**Data on crystals of space group R32 that contain phosphorus: density and mean nearest-neighbour distance**

For 9 crystals of space group R32 that contain phosphorus, the density and mean nearest-neighbour distance were calculated with PBEsol using Quantum ESPRESSO, and the results are given below.

\begin{tabular}{lrr}
\hline
crystal & density (g/cm³) & mean nearest-neighbour distance (Å) \\
\hline
LiP2HO6 & 4.080 & 1.6429 \\
NaP2HO6 & 4.117 & 1.7198 \\
AgP2HO6 & 5.567 & 1.7678 \\
Na2NbPO6 & 3.133 & 1.7735 \\
KP2HO6 & 4.114 & 1.7961 \\
Cr6Ge5P & 7.463 & 2.3589 \\
Cr6As5P & 6.636 & 2.3974 \\
Cr6Sb5P & 7.274 & 2.4695 \\
Mg6As2PBr3 & 3.109 & 2.6577 \\
\hline
\end{tabular}

Within this table, the density does not follow the mean nearest-neighbour distance in any clear way. Of the crystals, 3 contain chromium. Their mean density is 7.124 g/cm³, compared with 4.020 g/cm³ for the remainder.

Whether each of these crystals can be made is not shown by such calculations. Some exist only on paper.